### Maximum atomic spin moment and band gap of crystals that contain chromium

Calculated maximum atomic spin moment and band gap are tabulated for 8 crystals that contain chromium. Calculations were done with r2SCAN+rVV10 in the unnamed code. Structures were relaxed beforehand with r2SCAN, not with the method used here. The mean atomic mass is given by the chemical formula alone and was not calculated.

```
crystal    structure  mean atomic mass (u)  max. spin moment of an atom (μB)  band gap (eV)
Na3CrBr6       P-31c                    60                               2.9           2.42
TaCrO4        I4_1md                    49                               2.4           1.96
Na3CrCl6       P-31c                    33                               2.7           2.79
Ti3CrCN3          Cm                    31                               2.1           0.00
Cr2GeO4F2       Pnma                    31                               2.4           2.39
Na3CrF6        P-31c                    23                               2.4           3.76
LiCr3O8         Pnnm                    24                               2.3           1.30
CrIn2TeO8       Cmmm                    45                               1.8           0.31
```

- At 3.76 eV, the band gap of Na3CrF6 is the largest in the table. The smallest is that of Ti3CrCN3, at 0.00 eV.
- A larger maximum atomic spin moment mostly goes with a larger band gap here.
- The trend is not followed by Na3CrBr6 and Na3CrF6. The maximum atomic spin moment of Na3CrBr6 is larger (2.9 μB, against 2.4 μB for Na3CrF6), while the band gap of Na3CrBr6, at 2.42 eV, is smaller than the 3.76 eV of Na3CrF6.